The table lists the change in volume per atom, maximum atomic spin moment and substitution energy of 13 point defects in crystals that contain chromium, calculated with PBE in VASP 6.6.1.

```
crystal   crystal structure                                                             defect  change in volume (%)  max. spin moment of an atom (μB)  substitution energy (eV)
CrH2               fluorite                                         Sn-doped, cell of 24 atoms                  22.8                             2.788                      2.72
NaCrO2                 C2/m                                         Cd-doped, cell of 32 atoms                   2.5                             2.872                      3.49
CrC               rock salt                                         Nb-doped, cell of 32 atoms                   2.3                             1.530                     -0.77
Cr2CuSe4             spinel                                         Al-doped, cell of 28 atoms                   1.8                             2.920                     -1.22
TiCrAlC              P6_3mc                                         Zr-doped, cell of 32 atoms                   1.8                             0.001                      0.70
NaCrSe2                R-3m                                         Ti-doped, cell of 28 atoms                   0.8                             3.038                     -1.19
TaCrO4                 Cmmm  Sn-doped, −3% biaxial strain in the (001) plane, cell of 24 atoms                   0.3                             2.613                      4.37
TiCrCo4               F-43m                                         Ta-doped, cell of 24 atoms                   0.2                             2.603                      0.11
CrNiAs                P-62m                                         Zn-doped, cell of 27 atoms                   0.2                             3.140                      1.14
CrTe              rock salt                                         Mn-doped, cell of 32 atoms                   0.1                             4.207                     -0.16
CrSi2                P6_422                                          P-doped, cell of 27 atoms                   0.0                             0.349                      0.84
ZnCr2O4            I4_1/amd                                          N-doped, cell of 28 atoms                  -0.4                             2.754                      3.29
CrF3                   R-3c                                          O-doped, cell of 32 atoms                  -1.0                             2.828                      1.60
```

With 22.8 %, Sn-doped CrH2 shows the largest change in volume per atom of the crystals listed, whereas O-doped CrF3 shows the smallest change in volume per atom, -1.0 %. In this set, substitution energy and change in volume per atom do not appear to be related in any clear way.

The defects considered carry no charge, and the energies refer to exchange of atoms with the pure elements.